Defect formation energy, outward shift of the neighbours, maximum shift of a host atom and density of states near the Fermi level of point defects in crystals that contain thorium

The values below are calculated, not measured. They give the defect formation energy, outward shift of the neighbours, maximum shift of a host atom and density of states near the Fermi level of 7 point defects in crystals that contain thorium, from r2SCAN runs in the unnamed code.

```json
[
  {"crystal": "ThRu2Ge2", "crystal structure": "I4/mmm", "defect": "Ru vacancy, cell of 24 atoms", "defect formation energy (eV)": 1.490, "mean outward shift of neighbours (Å)": -0.2, "max. shift of a host atom (Å)": 0.2, "DOS within 0.4 eV of the Fermi level (states/eV per atom)": 0.5},
  {"crystal": "ThNi2", "crystal structure": "cubic Laves", "defect": "Th vacancy, cell of 23 atoms", "defect formation energy (eV)": -1.472, "mean outward shift of neighbours (Å)": -0.1, "max. shift of a host atom (Å)": 0.6, "DOS within 0.4 eV of the Fermi level (states/eV per atom)": 0.7},
  {"crystal": "Th2Cu", "crystal structure": "I4/mcm", "defect": "Cu-on-Th antisite, cell of 24 atoms", "defect formation energy (eV)": 1.899, "mean outward shift of neighbours (Å)": -0.1, "max. shift of a host atom (Å)": 0.2, "DOS within 0.4 eV of the Fermi level (states/eV per atom)": 1.1},
  {"crystal": "Th3Y", "crystal structure": "Cu3Au type", "defect": "Th-on-Y antisite, cell of 32 atoms", "defect formation energy (eV)": -0.005, "mean outward shift of neighbours (Å)": 0.0, "max. shift of a host atom (Å)": 0.0, "DOS within 0.4 eV of the Fermi level (states/eV per atom)": 1.5},
  {"crystal": "ThRhSi3", "crystal structure": "I4mm", "defect": "Si vacancy (5-fold site), cell of 24 atoms", "defect formation energy (eV)": 1.672, "mean outward shift of neighbours (Å)": 0.2, "max. shift of a host atom (Å)": 0.2, "DOS within 0.4 eV of the Fermi level (states/eV per atom)": 0.4},
  {"crystal": "ThAgPO", "crystal structure": "P4/nmm", "defect": "Th vacancy, cell of 31 atoms", "defect formation energy (eV)": 8.161, "mean outward shift of neighbours (Å)": 0.2, "max. shift of a host atom (Å)": 0.2, "DOS within 0.4 eV of the Fermi level (states/eV per atom)": 0.3},
  {"crystal": "ThPt2Si2", "crystal structure": "P4/nmm", "defect": "Th-on-Pt antisite (4-fold site), cell of 30 atoms", "defect formation energy (eV)": 4.242, "mean outward shift of neighbours (Å)": 0.3, "max. shift of a host atom (Å)": 0.3, "DOS within 0.4 eV of the Fermi level (states/eV per atom)": 0.3}
]
```

As a rule, the defect formation energy is lower where the density of states near the Fermi level is higher. The rule does not always hold. The Ru vacancy in ThRu2Ge2 and the Cu-on-Th antisite in Th2Cu are a counterexample. With 1.1 states/eV per atom against 0.5 states/eV per atom, the Cu-on-Th antisite in Th2Cu has the higher density of states near the Fermi level. But its defect formation energy is higher: 1.899 eV, against 1.490 eV for the Ru vacancy in ThRu2Ge2. Of all crystals here, the Th vacancy in ThAgPO has the highest defect formation energy. Its value is 8.161 eV. The lowest defect formation energy belongs to the Th vacancy in ThNi2, with -1.472 eV. The defect energies refer to neutral defects. Atoms that are added or removed come from or go to the pure elements.